## Calculated band gaps of crystals that contain indium

For 8 crystals that contain indium, we calculated the band gaps using HSE06+D4 as implemented in the unnamed code, and the results are collected here. The geometries used here come from earlier relaxations with r2SCAN. We list the mean atomic mass for reference. It follows from the formula.

```
crystal     structure  band gap (eV)  mean atomic mass (u)
In2Se3           Pnma           1.73                    93
Ga2In3As5         R3m           0.40                    86
In3Sb2P          Pmm2           0.15                   103
In6SbAs3P2         Pm           0.28                    91
In3As2P          Pmm2           0.66                    88
In3SbAsP         Pmm2           0.37                    95
In6Sb3AsP2       Pmm2           0.25                    99
K3In3Bi2        P-6m2           0.00                   110
```

The mean atomic mass and the band gap broadly move in opposite directions: where the mean atomic mass is higher, the band gap is mostly smaller. For In2Se3 and Ga2In3As5 the pattern is reversed: In2Se3 leads in mean atomic mass (93 u against 86 u), yet its band gap is larger (1.73 eV against 0.40 eV). Among these crystals, In2Se3 has the largest band gap (1.73 eV) and K3In3Bi2 the smallest (0.00 eV).